# Crystals of three elements: Debye temperature and minimum optical phonon frequency

What follows is a table of Debye temperature and minimum optical phonon frequency for 7 crystals of three elements, computed with PET-OMat-S in UPET.

| crystal | structure | elastic Debye temperature (K) | min. optical phonon at Γ (cm⁻¹) |
|---|---|---|---|
| LaInGe | P-6m2 | 204 | -57 |
| Ti3Ta5C4 | P3m1 | 209 | 18 |
| ZnTl2Br4 | P2_1 | 81 | 21 |
| Pd4Se3S5 | R3 | 178 | 68 |
| Si6SnC | Cm | 497 | 77 |
| LaCeCu4 | F-43m | 186 | 80 |
| CoCuAu2 | C2/m | 206 | 83 |

CoCuAu2 has the highest minimum optical phonon frequency here (83 cm⁻¹), and LaInGe the lowest (-57 cm⁻¹). In this table, minimum optical phonon frequency and Debye temperature don't appear to be related in any clear way. A negative entry in the phonon table is how an imaginary frequency is usually listed, and an imaginary mode means the structure is not stable in this form.